For 18 films that contain nickel, the mean nearest-neighbour distance and surface energy were calculated with PET-OMat-S, using UPET. The results are gathered in the table below.

```
crystal           crystal structure    film  mean nearest-neighbour distance (Å)  surface energy (J/m²)
Co2Ni3Cu2(11-20)                R3m   5.0 Å                                 2.40                  2.225
AlNi(11-20)                    R-3m   6.8 Å                                 2.45                  1.628
NiPdGe2(010)                 P2_1/m   5.3 Å                                 2.38                  1.088
Fe2NiPt(110)                   Pmmm   4.3 Å                                 2.47                  1.846
Al3Ni2(10-10)                 P-3m1  10.5 Å                                 2.41                  2.176
NiPdBiSb(11-20)                P3m1   8.3 Å                                 2.60                  0.701
NiPd(10-10)                    R-3m   6.2 Å                                 2.50                  1.662
FeNiSi2(100)                   P2_1   4.5 Å                                 2.29                  1.548
FeNi(001)                      Pmma   8.6 Å                                 2.45                  2.058
NbInNi2(110)                 P4/mmm   6.6 Å                                 2.58                  1.312
GaNi2As(100)                 Pmn2_1  10.4 Å                                 2.35                  1.210
Ta2Ni3(100)                  P4/nmm   9.4 Å                                 2.52                  2.814
NiPdSi2(010)                 Pmc2_1   5.9 Å                                 2.35                  1.541
NiSb2(100)                     Pnnm   5.2 Å                                 2.45                  1.043
MnNiO3(0001)                    R-3   9.1 Å                                 1.92                  0.902
MnGaNi2(100)                 I4/mmm   3.7 Å                                 2.44                  1.730
MnAlNiPd(110)                  P4mm   4.2 Å                                 2.47                  1.463
NiPdSiGe(100)                Pmn2_1   3.4 Å                                 2.27                  1.070
```

Of all the crystals listed, NiPdBiSb(11-20) has the largest mean nearest-neighbour distance, at 2.60 Å. The smallest mean nearest-neighbour distance belongs to MnNiO3(0001), at 1.92 Å. No clear connection between the mean nearest-neighbour distance and the surface energy can be seen among the crystals listed. Co2Ni3Cu2(11-20) and NiPdGe2(010) have nearly the same mean nearest-neighbour distance (2.40 Å and 2.38 Å), but clearly different surface energies: 2.225 J/m² and 1.088 J/m².